**How crystals of space group Cm differ in band gap and formation energy**

The table below lists the band gap and formation energy of 18 crystals of space group Cm, all calculated with PBE+D3 in SIESTA 5.4.2. As a rule, PBE+D3 gives band gaps that are smaller than those found by measurement.

| crystal | band gap (eV) | formation energy (eV/atom) |
|---|---|---|
| MgZn3Se4 | 1.664 | −0.7892 |
| Mg3Cd4Te6Se | 1.341 | −0.6007 |
| AlGaInN3 | 1.317 | −0.7280 |
| AlGaInP3 | 1.111 | −0.4182 |
| Zn3Cd5Te8 | 0.861 | −0.3227 |
| Cd5Pb3Te8 | 0.848 | −0.3263 |
| Sn4Se3S5 | 0.802 | −0.4700 |
| In3Sb3SeS8 | 0.468 | −0.5319 |
| AlGaInAs3 | 0.276 | −0.3580 |
| Sb4SeS5 | 0.238 | −0.3231 |
| Cd5Hg3Te8 | 0.216 | −0.2744 |
| BiSb3Te3Se3 | 0.168 | −0.2302 |
| Ga4SbAsP2 | 0.000 | −0.3019 |
| AlGa5Sb6 | 0.000 | −0.1545 |
| Ga5InSb3As3 | 0.000 | −0.2131 |
| In3Sb3Te8Se | 0.000 | −0.2546 |
| B2PN | 0.000 | −0.5166 |
| AlGaInSb3 | 0.000 | −0.1354 |

For band gap, the 8 crystals that contain antimony average 0.109 eV, against 0.844 eV for the others. As a rule, the band gap falls as the formation energy rises in this table. The tendency has exceptions, among them Zn3Cd5Te8 and B2PN. Although the formation energy of Zn3Cd5Te8 is higher, at −0.3227 eV/atom against −0.5166 eV/atom, its band gap is larger: 0.861 eV against 0.000 eV.